Calculated electron–phonon coupling constant, density, phonon-limited resistivity at 300 K and electron mean free path at 300 K of crystals of space group Pmm2

Calculated electron–phonon coupling constant, density, phonon-limited resistivity at 300 K and electron mean free path at 300 K are given for 8 crystals of space group Pmm2. The calculations used r2SCAN and were run in the unnamed plane-wave code.

```
crystal    electron–phonon coupling λ  density (g/cm³)  resistivity from phonons at 300 K (μΩ cm)  electron mean free path at 300 K (nm)
CuAu3                           0.308           16.708                                        4.9                                     18
AgAu3                           0.226           16.573                                        3.6                                     26
AgPtMo2                         0.421           13.209                                       22.3                                      6
TaWMo2N4                        1.095           12.367                                       38.2                                      3
TiTa2NbN4                       0.353           11.001                                       34.0                                      5
HfTi2MoN4                       0.606            8.734                                       54.6                                      3
HfTi2VN4                        0.705            8.057                                       54.8                                      3
TiNb3N4                         0.503            7.656                                       35.7                                      5
```

A higher phonon-limited resistivity at 300 K mostly goes with a lower density in this set. HfTi2MoN4 and TiNb3N4 do not follow this tendency. HfTi2MoN4 has the higher phonon-limited resistivity at 300 K (54.6 μΩ cm against 35.7 μΩ cm), but its density (8.734 g/cm³) is higher than that of TiNb3N4 (7.656 g/cm³). Averaged over the 5 crystals that contain nitrogen, the density is 9.563 g/cm³, against 15.497 g/cm³ for the remaining crystals.

Whether each of these crystals can be synthesised is not shown by calculations of this kind, and some are known only on paper.